## Band gaps of crystals that contain phosphorus

Calculated values of the band gaps for 6 crystals that contain phosphorus are collected in the table. The calculations used PBEsol in ABINIT. Only the formula is needed for the mean atomic mass, so it does not depend on the calculations.

```
crystal	mean atomic mass (u)	band gap (eV)
Al2Ga3AsP4 (Cm)	46.20	1.34
SrCd2P2 (P-3m1)	74.88	0.76
Al4SbAsP2 (Cm)	45.82	0.65
Ru2P (Pnma)	77.70	0.00
AlB3As2P2 (R3m)	33.90	0.00
SnP3 (R-3m)	52.91	0.00
```

The mean atomic mass and the band gap show no clear relation in this table.